# Crystals that contain tungsten: volume per atom, formation energy and density

The table lists volume per atom, formation energy and density for 16 crystals that contain tungsten, all calculated with r2SCAN in GPAW 26.7.0.

```
crystal	volume per atom (Å³)	formation energy (eV/atom)	density (g/cm³)
Sr2MgWO6 (P4/mcc)	12.56	-2.91	6.3
BaCaCoWO6 (F-43m)	12.57	-2.50	6.8
WP (zinc blende)	19.56	0.53	9.1
W3MoSi7Ge (Pmm2)	13.67	-0.28	9.3
TiWC (Pna2_1)	12.50	-0.55	10.8
V2W2B3C (Cm)	9.53	-0.43	11.2
WSb2 (I4/mcm)	20.91	0.37	11.3
Ti2NbW3N6 (P3m1)	10.04	-0.88	11.4
WP (WC type)	14.50	-0.43	12.3
TaNb2W3C5 (Cm)	11.63	-0.32	12.7
ZrW2N3 (P-3m1)	10.69	-0.52	13.0
PtWSi (Cmcm)	14.87	0.09	15.2
Ta3W3C5 (Cm)	11.36	-0.31	15.3
InW3 (Fm-3m)	16.88	0.55	16.4
ReW3 (P4/mmm)	15.65	0.03	19.6
PtIrW2 (Pmm2)	15.09	-0.26	20.8
```

The largest volume per atom in the table belongs to WSb2 (20.91 Å³), the smallest volume per atom to V2W2B3C (9.53 Å³). There is a general tendency for a larger volume per atom to come with a higher formation energy. Not every pair follows the tendency. The volume per atom of Sr2MgWO6 is larger than that of V2W2B3C (12.56 Å³ versus 9.53 Å³), while its formation energy of -2.91 eV/atom is lower than the -0.43 eV/atom of V2W2B3C.